# Films with (100) faces and their computed mean nearest-neighbour distance, electron affinity and band gap

This table covers 14 films with (100) faces. The columns give mean nearest-neighbour distance, electron affinity and band gap, calculated with PBEsol using VASP 6.6.1.

| crystal | crystal structure | film | mean nearest-neighbour distance (Å) | electron affinity (eV) | band gap (eV) |
|---|---|---|---|---|---|
| NaNO2(100) | Imm2 | 7.1 Å | 1.5405 | 3.232 | 2.4 |
| AlPO4(100) | I-4 | 10.1 Å | 1.5772 | 4.492 | 3.9 |
| Y3P3Se2O10(100) | – | 10 Å, Se at the surface | 1.7433 | 2.736 | 1.9 |
| SiGeO4(100) | Cmmm | 6.1 Å | 1.7457 | 5.013 | 3.2 |
| MgSiO3(100) | Pnma | 4.9 Å | 1.7680 | 2.661 | 3.3 |
| Zn2GeSn2O8(100) | C2/m | 15.6 Å | 1.9430 | 5.516 | 1.8 |
| RbO(100) | Immm | 8.3 Å | 2.1054 | 0.933 | 1.0 |
| Be4CdSe5(100) | I-4m2 | 7.4 Å | 2.2217 | 3.617 | 1.6 |
| Zn5TeS4(100) | I-4m2 | 5.9 Å | 2.3100 | 3.744 | 1.3 |
| Al2Ga2P3Cl3(100) | C2 | 20.5 Å | 2.3502 | 4.428 | 1.2 |
| Al2GaAs2P(100) | Imm2 | 7.9 Å | 2.3905 | 4.294 | 1.0 |
| Al2InSb3(100) | Imm2 | 4.4 Å | 2.6563 | 3.737 | 1.3 |
| YAgTe2(100) | P-42_1m | 13.8 Å | 2.8209 | 4.515 | 0.8 |
| LiSnSb(100) | Cmc2_1 | 8.5 Å | 2.8459 | 3.949 | 0.4 |

The largest band gap belongs to AlPO4(100). The smallest belongs to LiSnSb(100). As a tendency, a larger mean nearest-neighbour distance goes with a smaller band gap. Al2InSb3(100) and RbO(100) go against the tendency. The mean nearest-neighbour distance is larger for Al2InSb3(100), at 2.6563 Å against 2.1054 Å. Its band gap is still larger, at 1.3 eV against 1.0 eV. MgSiO3(100) and NaNO2(100) are another exception. MgSiO3(100) has the larger mean nearest-neighbour distance, at 1.7680 Å against 1.5405 Å. Yet its band gap is larger, at 3.3 eV against 2.4 eV. For the 7 crystals that contain oxygen, the mean band gap is 2.5 eV. For the rest it is 1.1 eV.